Crystals that contain chlorine: band gap and formation energy

Calculated values of band gap and formation energy for 11 crystals that contain chlorine follow. All runs used LDA in Quantum ESPRESSO.

```
crystal	band gap (eV)	formation energy (eV/atom)
Mg4AsBr4Cl (P-6)	1.868	-1.43
CaMgCl4 (P4/mmm)	3.044	-2.20
RbKCl2 (P4/mmm)	4.912	-2.12
Mg4AsBr3Cl2 (P-62m)	2.019	-1.48
Rb4CaCd3Cl12 (Im-3m)	2.578	-1.82
ZrTiCl2F2 (P-3m1)	0.000	-2.08
Cs2TeCl6 (Fm-3m)	2.283	-1.53
Rb4Ca3CdCl12 (Im-3m)	4.375	-2.24
RbLiPb2Cl6 (P4/mmm)	1.459	-1.38
CrAg3ClO4 (P4/nmm)	0.770	-1.08
Sr4Cl7F (P-43m)	4.782	-2.86
```

The band gap ranges from 0.000 eV for ZrTiCl2F2 to 4.912 eV for RbKCl2. Where the formation energy is higher, the band gap is mostly smaller. Compare Mg4AsBr4Cl and ZrTiCl2F2: the formation energy is −1.43 eV/atom against −2.08 eV/atom, the band gap 1.868 eV against 0.000 eV, so Mg4AsBr4Cl combines a higher formation energy with a band gap that is larger.